### Silicon vacancies, maximum shift of a host atom, defect formation energy and outward shift of the neighbours

For 12 silicon vacancies we now have maximum shift of a host atom, defect formation energy and outward shift of the neighbours, calculated at the MACE-MPA-0+D3(BJ) level in MACE. They are all in the table.

| crystal | crystal structure | defect | max. shift of a host atom (Å) | defect formation energy (eV) | mean outward shift of neighbours (Å) |
|---|---|---|---|---|---|
| Si3H | – | Si vacancy (site 2 of 3), sheet, cell of 31 atoms | 1.740 | 2.09 | -0.570 |
| SiS2 | Ibam | Si vacancy, cell of 35 atoms | 0.888 | 2.21 | -0.456 |
| YTaSi2O8 | I-4m2 | Si vacancy (site 1 of 2), cell of 35 atoms | 0.587 | 11.69 | -0.244 |
| Si3Ge3N8 | Pm | Si vacancy (site 2 of 3), cell of 27 atoms | 0.162 | 11.67 | 0.036 |
| Si3GeO8 | C2/m | Si vacancy (site 2 of 2), cell of 35 atoms | 0.130 | 13.93 | 0.087 |
| SiO2 | rutile | Si vacancy, cell of 23 atoms | 0.133 | 14.03 | 0.102 |
| SnSiO4 | Cmmm | Si vacancy, +0.8% biaxial strain in the (001) plane, cell of 23 atoms | 0.316 | 13.44 | 0.180 |
| Th2SiGeO8 | I-4m2 | Si vacancy, cell of 47 atoms | 0.221 | 14.72 | 0.195 |
| ZnSiO3 | R32 | Si vacancy, cell of 39 atoms | 0.318 | 10.99 | 0.216 |
| Mg2SiO4 | Pbam | Si vacancy, cell of 27 atoms | 0.273 | 13.55 | 0.230 |
| MgZnSiO4 | Imma | Si vacancy, cell of 27 atoms | 0.412 | 11.65 | 0.283 |
| Si4SnC5 | P3m1 | Si vacancy (site 1 of 4), cell of 29 atoms | 0.332 | 5.80 | 0.295 |

The defect formation energy runs from 2.09 eV for the Si vacancy in Si3H up to 14.72 eV for the Si vacancy in Th2SiGeO8. Roughly speaking, maximum shift of a host atom runs against defect formation energy: a higher defect formation energy mostly goes with a smaller maximum shift of a host atom. Not every pair follows it. For the Si vacancy in YTaSi2O8 the defect formation energy is 11.69 eV and for the Si vacancy in ZnSiO3 it is 10.99 eV, but the maximum shift of a host atom of the Si vacancy in YTaSi2O8 (0.587 Å) is larger than that of the Si vacancy in ZnSiO3 (0.318 Å). If we group the 8 crystals that contain oxygen on their own, their defect formation energy averages 13.00 eV. The others average 5.44 eV.

We treat the defects as neutral and give their energies for exchange of atoms with the pure elements.